### Results for films that contain lead: band gap, ionisation energy and surface energy

For 16 films that contain lead, the table shows band gap, ionisation energy and surface energy. These are results of PBE calculations run in VASP.

| crystal | crystal structure | film | band gap (eV) | ionisation energy (eV) | surface energy (J/m²) |
|---|---|---|---|---|---|
| Cs2PbCl6(111) | Fm-3m | 18.8 Å | 1.490 | 6.950 | 0.05 |
| PbF2(001) | Pnma | 3.9 Å | 4.359 | 6.771 | 0.16 |
| Pb2SeS(100) | Pmmn | 4.3 Å | 1.664 | 4.805 | 0.17 |
| PbSnS2(10-10) | R-3m | 4.8 Å | 0.846 | 4.924 | 0.19 |
| LiPbIO(010) | C2/m | 8.1 Å | 2.715 | 5.361 | 0.19 |
| Pb3SeS2(100) | Imm2 | 8.6 Å | 1.208 | 4.774 | 0.21 |
| CdPbSeS(11-20) | R3m | 4.2 Å | 1.924 | 5.295 | 0.23 |
| PbS(10-10) | P6_3mc | 10.7 Å | 0.843 | 4.962 | 0.27 |
| SnPb2Te2Se(10-10) | P-3m1 | 11.8 Å | 0.394 | 4.418 | 0.31 |
| HfPbS3(010) | Pnma | 7.6 Å | 1.934 | 6.260 | 0.39 |
| GePb(110) | zinc blende | 4.5 Å | 0.310 | 4.313 | 0.40 |
| SrPbF4(11-20) | R-3m | 6.3 Å | 4.423 | 5.936 | 0.41 |
| GePb4C3(11-20) | P3m1 | 3.9 Å | 0.654 | 4.696 | 0.51 |
| ZrTiPb2O6(010) | Amm2 | 8.0 Å | 2.550 | 5.120 | 0.59 |
| SrZrTiPbO6(100) | I-4 | 11.4 Å | 2.559 | 5.856 | 0.88 |
| PbSb2O6(11-20) | P-31m | 8.1 Å | 2.251 | 7.198 | 0.95 |

A higher ionisation energy tends to go with a larger band gap, though not in every case. Cs2PbCl6(111) and LiPbIO(010) are an exception. The ionisation energy of Cs2PbCl6(111), 6.950 eV, exceeds that of LiPbIO(010), 5.361 eV, yet the band gap of Cs2PbCl6(111) is smaller: 1.490 eV against 2.715 eV. A further exception is PbSb2O6(11-20) against SrPbF4(11-20). Its ionisation energy is higher, 7.198 eV to 5.936 eV, but its band gap, 2.251 eV, is smaller than the 4.423 eV of SrPbF4(11-20). SrPbF4(11-20) has the largest band gap in the table, at 4.423 eV, and GePb(110) the smallest, at 0.310 eV. SrPbF4(11-20) (5.936 eV) and SrZrTiPbO6(100) (5.856 eV) are close in ionisation energy, yet their band gap values, 4.423 eV and 2.559 eV, differ clearly.